The table lists the mean nearest-neighbour distance and density of states near the Fermi level of 15 crystals that contain antimony, calculated with PBEsol in VASP.

| crystal | structure | mean nearest-neighbour distance (Å) | DOS within 0.2 eV of the Fermi level (states/eV per atom) |
|---|---|---|---|
| Ga4InSbN4 | R3m | 2.043 | 0.109 |
| InAg7AuSb | Pm | 2.833 | 0.296 |
| BSb3As4 | Amm2 | 2.406 | 0.324 |
| MoSb2 | Pnnm | 2.693 | 0.803 |
| SbSe2F | P4_2/mmc | 2.510 | 0.774 |
| Al2Ga3Sb3N2 | Cm | 2.163 | 0.181 |
| Li2AuSb | F-43m | 2.818 | 0.080 |
| ZrGeSb | P4/nmm | 2.826 | 0.346 |
| GaInSb2N4 | Pm | 2.004 | 0.127 |
| SbTe | NiAs type | 3.134 | 0.531 |
| LiAg2Sb | Heusler | 2.874 | 0.120 |
| HfTiCuSb3 | Pmm2 | 2.802 | 0.654 |
| LaRu3SiSb | P-6m2 | 2.620 | 0.826 |
| SnSb | Pmna | 3.060 | 0.503 |
| PtSb | zinc blende | 2.566 | 0.685 |

The highest density of states near the Fermi level belongs to LaRu3SiSb, the lowest to Li2AuSb. There is no evident relation between density of states near the Fermi level and mean nearest-neighbour distance in these data. Mean density of states near the Fermi level: 0.139 states/eV per atom for the 3 crystals that contain gallium, 0.495 states/eV per atom for the rest.